Point defects in crystals that contain oxygen: maximum gap near the Fermi level and maximum atomic spin moment

Here you will find 9 point defects in crystals that contain oxygen, each with its maximum gap near the Fermi level and maximum atomic spin moment. None of these values are measured. They come from PBE+D3(BJ) calculations run in VASP 6.6.1. Before these calculations, all structures had been relaxed with PBE.

```
crystal    crystal structure                                            defect  max. gap near the Fermi level (eV)  max. spin moment of an atom (μB)
CaCdH4O4                   –  H vacancy (site 2 of 2), sheet, cell of 19 atoms                                2.35                             0.594
GaInO3                   R-3                      In vacancy, cell of 39 atoms                                1.48                             0.425
SiO2                  P6_322                        As-doped, cell of 36 atoms                                2.28                             0.389
Al3BiO6                   R3                        Sn-doped, cell of 40 atoms                                1.45                             0.340
La2SnPbO6                R-3                        In-doped, cell of 40 atoms                                1.56                             0.324
Na2HgO2               I4/mmm               Na-on-Hg antisite, cell of 25 atoms                                1.61                             0.286
Mg3Zn2O5                R-3m                      Zn vacancy, cell of 39 atoms                                2.76                             0.175
CdSnO3                   R32                        Al-doped, cell of 30 atoms                                0.57                             0.136
AlInO3                   R32                                            25% Cd                                1.86                             0.117
```

The maximum atomic spin moment ranges from 0.117 μB for AlInO3 with 25% Cd to 0.594 μB for the H vacancy in CaCdH4O4. The maximum atomic spin moment and the maximum gap near the Fermi level do not follow each other in any clear way here.